## Films with (001) faces, work function and density of states near the Fermi level

Below are work function and density of states near the Fermi level of 11 films with (001) faces, calculated with WC using GPAW. Geometries come from an earlier relaxation with PBEsol.

| crystal | crystal structure | film | work function (eV) | DOS within 0.2 eV of the Fermi level (states/eV per atom) |
|---|---|---|---|---|
| ScN(001) | – | 11 Å, Sc at the surface | 3.56 | 0.02 |
| YBi(001) | rock salt | 12.5 Å | 4.08 | 0.14 |
| TaB(001) | Cmcm | 7.9 Å | 3.71 | 0.25 |
| W2MoSi6(001) | Fmmm | 20.4 Å | 4.35 | 0.31 |
| TaNbWSi6(001) | – | 13 Å, W at the surface | 4.57 | 0.46 |
| Li2AgSn2(001) | I4_1/amd | 9.9 Å | 3.95 | 0.53 |
| Ta2NbSi6(001) | C222 | 19.7 Å | 4.25 | 0.56 |
| V4GaS8(001) | F-43m | 14.3 Å | 5.18 | 0.60 |
| SnPb(001) | Pmma | 13.4 Å | 4.08 | 0.71 |
| Fe2Si(001) | I4/mmm | 17.6 Å | 4.64 | 0.90 |
| Co3NiPd(001) | – | 8 Å, Ni at the surface | 4.57 | 1.34 |

The highest density of states near the Fermi level belongs to Co3NiPd(001) (1.34 states/eV per atom) and the lowest to ScN(001) (0.02 states/eV per atom). Crystals with a larger work function mostly have a higher density of states near the Fermi level too. Compare TaNbWSi6(001) and SnPb(001): the work function of TaNbWSi6(001) is larger (4.57 eV against 4.08 eV), while its density of states near the Fermi level is lower (0.46 states/eV per atom against 0.71 states/eV per atom). Co3NiPd(001) and V4GaS8(001) go against the trend too. The work function is larger for V4GaS8(001) (5.18 eV against 4.57 eV), but the density of states near the Fermi level of V4GaS8(001) is lower (0.60 states/eV per atom against 1.34 states/eV per atom).